The Young's modulus, bulk modulus and volume per atom of 16 crystals that contain mercury were calculated with Stillinger-Weber, using LAMMPS, and are given in the table.

| crystal | Young's modulus (GPa) | bulk modulus (GPa) | volume per atom (Å³) |
|---|---|---|---|
| Zn2Cd3Hg5Te10 (P1) | 45.30 | 44 | 32.638 |
| ZnHg3Te4 (P-4m2) | 41.56 | 45 | 32.269 |
| ZnHg4Te4Se (R3m) | 43.38 | 46 | 31.397 |
| Hg3TeSe2 (P3m1) | 44.40 | 47 | 29.916 |
| Zn2HgTe3 (I-4m2) | 47.31 | 48 | 30.064 |
| Hg4Te2SeS (P-42m) | 44.62 | 49 | 29.966 |
| Hg4TeSe2S (Cm) | 48.60 | 52 | 28.607 |
| ZnCdHgSe3 (Imm2) | 65.61 | 57 | 26.080 |
| Cd3Hg4Se3S4 (R3m) | 71.37 | 59 | 26.218 |
| Hg2SeS (R3m) | 57.06 | 59 | 26.566 |
| Hg6TeSeS4 (P3m1) | 53.59 | 60 | 26.813 |
| Zn3Hg3Te2Se3S (P31m) | 62.63 | 61 | 26.662 |
| Hg5Se2S3 (R3m) | 58.49 | 61 | 26.266 |
| ZnCd3HgS5 (Cm) | 85.27 | 65 | 23.807 |
| ZnHg3Se2S2 (P3m1) | 64.03 | 65 | 25.131 |
| ZnHg2SeS2 (P1) | 67.80 | 69 | 24.276 |

A higher Young's modulus generally goes with a smaller volume per atom here, though not in every case. Zn2Cd3Hg5Te10 and ZnHg4Te4Se go against this: Zn2Cd3Hg5Te10 has the higher Young's modulus (45.30 GPa against 43.38 GPa) but the larger volume per atom (32.638 Å³ against 31.397 Å³). Likewise, Zn2HgTe3 has a higher Young's modulus than Hg3TeSe2 (47.31 GPa vs. 44.40 GPa) but a larger volume per atom (30.064 Å³ vs. 29.916 Å³). The 9 crystals that contain tellurium have a mean Young's modulus of 47.93 GPa, the rest 67.09 GPa.